For 13 crystals of space group F-43m that contain tin, the maximum zone-centre phonon frequency without LO shift, density and elastic constant C44 given here were computed with MACE-MPA-0, using MACE.

```
crystal     max. phonon at Γ, no LO shift (cm⁻¹)  density (g/cm³)  C44 (GPa)
BaSrTiSnO6                                 742.2              6.1       95.3
LiMgPdSn                                   321.2              6.2       56.6
CoNi2Sn                                    207.4              9.4       95.8
Ni2CuSn                                    200.7              9.3       87.3
NiCu2Sn                                    191.0              9.1       69.0
Ni2AgSn                                    178.5              9.5       48.0
Ni2AuSn                                    160.5             11.8       38.1
Cu2AgSn                                    154.9              9.0       19.9
MnAgPtSn                                   151.6             11.4       51.5
CuAgPdSn                                   151.6              9.8       44.6
CuAgPtSn                                   149.7             11.9       32.3
NiAg2Sn                                    149.4              9.6       37.2
CuAgAuSn                                   128.8             11.2       16.5
```

Sorting the table by elastic constant C44 shows the maximum zone-centre phonon frequency without LO shift changing in the same direction in most cases, if not in all. Among the crystals that break the pattern are MnAgPtSn and Ni2AuSn, where a higher elastic constant C44 for MnAgPtSn (51.5 GPa against 38.1 GPa) goes with a lower maximum zone-centre phonon frequency without LO shift (151.6 cm⁻¹ against 160.5 cm⁻¹).

Of the crystals in the table, CoNi2Sn has the highest elastic constant C44, at 95.8 GPa, and CuAgAuSn has the lowest, at 16.5 GPa. A mean elastic constant C44 of 35.7 GPa is found for the 7 crystals that contain silver, compared with 73.7 GPa for all other entries.

Calculations of this kind do not show whether all of these crystals can actually be made, and some of them exist only on paper.